On the density and lattice parameter a of crystals of space group Pmn2_1 that contain silicon

The table lists the density and lattice parameter a of 16 crystals of space group Pmn2_1 that contain silicon, calculated with PBEsol in SIESTA. Mean atomic masses are given by the formula of each crystal and are not calculated results.

| crystal | density (g/cm³) | a (Å) | mean atomic mass (u) |
|---|---|---|---|
| Si3Sn | 3.581 | 4.03 | 50.7 |
| TiNiSi2 | 5.293 | 3.80 | 40.7 |
| TiSiSnC | 5.580 | 3.17 | 51.7 |
| SnGeSiC | 5.608 | 3.13 | 57.9 |
| TiPdSi2 | 5.729 | 3.45 | 52.6 |
| ZrSiSnC | 6.159 | 3.23 | 62.5 |
| CoNiSi2 | 6.180 | 3.13 | 43.4 |
| HfTiSi2 | 7.477 | 3.69 | 70.6 |
| NbCo2NiSi2 | 7.487 | 3.63 | 54.3 |
| ZrHfSi2 | 7.939 | 3.77 | 81.5 |
| Co4SiGe | 8.623 | 3.73 | 56.1 |
| TaSiSnC | 9.107 | 3.11 | 84.9 |
| PdPtSi2 | 10.032 | 3.54 | 89.4 |
| NiPtSiGe | 10.340 | 3.53 | 88.6 |
| Pt2SiSn | 12.973 | 3.58 | 134.2 |
| Pt4SiGe | 16.234 | 3.54 | 146.8 |

Crystals with a higher mean atomic mass tend to have a higher density as well, though not without exception. SnGeSiC and CoNiSi2 go against this tendency: SnGeSiC has the higher mean atomic mass of the two (57.9 u against 43.4 u), yet its density, 5.608 g/cm³, is lower than that of CoNiSi2, 6.180 g/cm³. Since density is mean atomic mass over volume per atom, SnGeSiC can fall below CoNiSi2 in density despite its heavier atoms. Its atoms occupy more room, at 17.13 Å³ compared with 11.68 Å³. The highest density in the table belongs to Pt4SiGe, the lowest density to Si3Sn.